I calculated the net spin moments per atom of 12 crystals of two elements with LDA in VASP, and the table below lists the results. The crystal structures had been relaxed with PBE before these calculations. Mean atomic masses follow from the formulas alone.

```
crystal    structure  net moment per atom (μB)  mean atomic mass (u)
MnBi       NiAs type                      1.68                   132
LuCo2    cubic Laves                      0.56                    98
MnZn3         P4/mmm                      0.00                    63
Co3Cu5          P2/m                      0.59                    62
Fe3C2           Pnma                      0.68                    38
RhRu       CsCl type                      0.00                   102
Co5Pd2          R-3m                      1.28                    73
TiCo2    cubic Laves                      0.00                    55
MoO2        P4_2/mnm                      0.42                    43
TiAu         WC type                      0.19                   122
Ni3Pt     Cu3Au type                      0.56                    93
AlCo3          P-3m1                      0.00                    51
```

In these crystals the net spin moment per atom and the mean atomic mass look unrelated.